All values of minimum optical phonon frequency, volume per atom and maximum zone-centre phonon frequency without LO shift in this table come from PET-OMat-S calculations performed with UPET on 13 crystals that contain tin.

| crystal | structure | min. optical phonon at Γ (cm⁻¹) | volume per atom (Å³) | max. phonon at Γ, no LO shift (cm⁻¹) |
|---|---|---|---|---|
| MnAuSn | half-Heusler | 139.84 | 21.5 | 152.21 |
| Si3Ge2SnN8 | C2/m | 120.37 | 9.9 | 833.36 |
| Si3Sn3N8 | R3 | 112.95 | 12.5 | 919.99 |
| Si4GeSnC4 | Imm2 | 101.37 | 13.3 | 740.80 |
| GeSnN2 | R3m | 87.09 | 18.0 | 775.60 |
| CoCuAgSn | Pmmm | 70.83 | 15.3 | 199.64 |
| Ag2WSnO6 | R-3 | 65.63 | 12.5 | 817.00 |
| Zn4Ni5Sn | P4/mmm | 57.89 | 12.8 | 231.82 |
| HfCuSn | P-62m | 46.13 | 18.7 | 211.36 |
| Mg4SiSn3P8 | P3m1 | 45.63 | 24.7 | 488.41 |
| Ge5Sn3 | P-43m | 45.06 | 28.5 | 235.79 |
| Cu2AuSn | Pmmn | 39.89 | 16.2 | 184.67 |
| HgSn2Te2Se | P3m1 | 35.34 | 29.8 | 120.29 |

Crystals with a larger volume per atom tend to have a lower maximum zone-centre phonon frequency without LO shift. This does not hold for GeSnN2 compared with Zn4Ni5Sn. With a larger volume per atom, 18.0 Å³ versus 12.8 Å³, GeSnN2 nonetheless has a higher maximum zone-centre phonon frequency without LO shift, 775.60 cm⁻¹ versus 231.82 cm⁻¹. Among these crystals, HgSn2Te2Se has the largest volume per atom, 29.8 Å³, and Si3Ge2SnN8 the smallest volume per atom, 9.9 Å³.